### Calculated surface energy, ionisation energy and band gap of films with (100) faces

The table summarizes PBE results from VASP 6.6.1 for the surface energy, ionisation energy and band gap of 8 films with (100) faces.

```
crystal        crystal structure    film  surface energy (J/m²)  ionisation energy (eV)  band gap (eV)
Si2C(100)                   Imm2   6.4 Å                    1.6                   5.176          0.327
Al2GaAs3(100)              I-4m2   6.1 Å                    0.7                   5.241          0.343
HgCdSe2(100)              Pmn2_1  11.0 Å                    0.2                   5.569          0.891
Al3B2P5(100)                Imm2   7.2 Å                    0.8                   5.490          0.955
In2AsP(100)               Pmn2_1   4.3 Å                    0.4                   5.249          1.688
TiO2(100)                 rutile   7.0 Å                    0.7                   7.761          2.037
Zn5Se3S2(100)              I-4m2   4.0 Å                    0.3                   5.825          2.449
HfO2(100)                 Pca2_1   7.9 Å                    1.2                   7.059          4.077
```

Of all entries, TiO2(100) shows the highest ionisation energy, 7.761 eV, and Si2C(100) the lowest, 5.176 eV. Looking down the table, the crystals with a larger band gap mostly show a higher ionisation energy as well. In2AsP(100) does not fit this tendency: its band gap is larger than that of HgCdSe2(100) (1.688 eV against 0.891 eV), yet its ionisation energy is lower (5.249 eV against 5.569 eV).